This table covers 6 crystals of space group I4/m. For each it gives minimum direct gap and effective electron mass, as calculated with LDA using SIESTA.

```
crystal    minimum direct gap (eV)  electron mass (mₑ)
Sr2ZrHfO6                      3.9                0.65
Ca2TaBiO6                      2.5                0.63
Sc2ZnSiO6                      2.4                1.32
ZnAl2SiO6                      2.0                0.33
ZnGa2SiO6                      1.1                0.31
ZnIn2SiO6                      1.0                0.27
```

In general, the larger the minimum direct gap, the larger the effective electron mass. Sr2ZrHfO6 and Sc2ZnSiO6 go against this. The minimum direct gap of Sr2ZrHfO6 is larger, 3.9 eV against 2.4 eV. Yet its effective electron mass is smaller, 0.65 mₑ against 1.32 mₑ. The minimum direct gap is largest for Sr2ZrHfO6 (3.9 eV) and smallest for ZnIn2SiO6 (1.0 eV).